# Computed density of states near the Fermi level and work function of films that contain bismuth

This entry records density of states near the Fermi level and work function of 11 films that contain bismuth. The values were calculated with PBE, using SIESTA. The structures used here came from an earlier relaxation with PBEsol.

```
crystal,crystal structure,film,DOS within 0.2 eV of the Fermi level (states/eV per atom),work function (eV)
AuBiTe4(100),P2/m,11.7 Å,0.477,4.9
NiPdBi2(11-20),P-3m1,6.3 Å,0.842,4.2
PtBi2(100),I4/mmm,6.8 Å,0.578,4.2
Ga2Pd4BiSb(100),–,"7 Å, Bi at the surface",0.409,4.1
PtBi(11-20),NiAs type,8.7 Å,0.515,4.1
NiBiP(100),Pca2_1,12.0 Å,0.390,4.1
GaRu2Bi(001),P2_1,15.2 Å,0.930,4.0
LiPd2Bi(110),Heusler,9.1 Å,0.449,3.8
CaMnBi2(100),P4/nmm,4.5 Å,0.466,3.6
Mg4GaBi(11-20),R-3m,7.0 Å,0.492,3.5
RbFe2Bi2(101),I4/mmm,3.5 Å,0.645,3.3
```

The data gave no sign of a clear link between work function and density of states near the Fermi level. At the top of the range in work function stood AuBiTe4(100) with 4.9 eV, and at the bottom RbFe2Bi2(101) with 3.3 eV.